Listed below are 18 point defects in crystals that contain iodine with their maximum shift of a host atom and defect formation energy, as calculated with r2SCAN in VASP.

```
crystal,crystal structure,defect,max. shift of a host atom (Å),defect formation energy (eV)
SrCaAsI,Pmm2,"Sr vacancy, cell of 31 atoms",2.00,3.30
TlI,CsCl type,"I interstitial, cell of 33 atoms",1.10,1.38
CsRbICl,P4mm,"Rb vacancy, cell of 31 atoms",0.75,4.70
Cs2SnI6,Fm-3m,"Sn-on-I antisite, cell of 36 atoms",0.54,1.20
MgHf2IN3,P4/mmm,"N interstitial, cell of 29 atoms",0.46,1.80
LiIO3,P6_3,"Li vacancy, cell of 29 atoms",0.45,5.49
BaIF,P4/nmm,"F interstitial, cell of 25 atoms",0.43,-1.20
Ca3PI3,I4_132,"Cu interstitial, cell of 29 atoms",0.37,2.34
TlPbI3,Cmcm,"I vacancy (site 2 of 2), cell of 29 atoms",0.36,2.68
Cs2SnI5Br,I4mm,"I-on-Sn antisite, cell of 36 atoms",0.21,3.65
NaAlI4,Pnma,"I vacancy (site 1 of 3), cell of 23 atoms",0.21,2.85
Mg2AlIN2,I-4m2,"Mg-on-Al antisite, cell of 30 atoms",0.18,0.99
Cu4I3Cl,P-43m,"Cu vacancy, cell of 31 atoms",0.17,-0.54
ScCu2IN2,P-6m2,"Cu vacancy, cell of 23 atoms",0.16,1.09
SrI2,fluorite,"Sr vacancy, cell of 23 atoms",0.11,7.33
Y3C2I,P-3m1,"C vacancy, cell of 23 atoms",0.11,1.82
CuI,zinc blende,"Cu vacancy, cell of 31 atoms",0.05,-1.08
Sr2H3I,P-3m1,"I vacancy, cell of 23 atoms",0.02,4.00
```

No crystal in the table exceeded the Sr vacancy in SrI2 in defect formation energy, which came to 7.33 eV, and none fell below the F interstitial in BaIF, at −1.20 eV. Sorting the crystals by defect formation energy left their values of maximum shift of a host atom without any clear pattern. Averaged over the 3 crystals that contain strontium, the defect formation energy was 4.88 eV, and over the rest 1.81 eV. Defect energies were calculated for neutral defects, with atoms exchanged with the pure elements.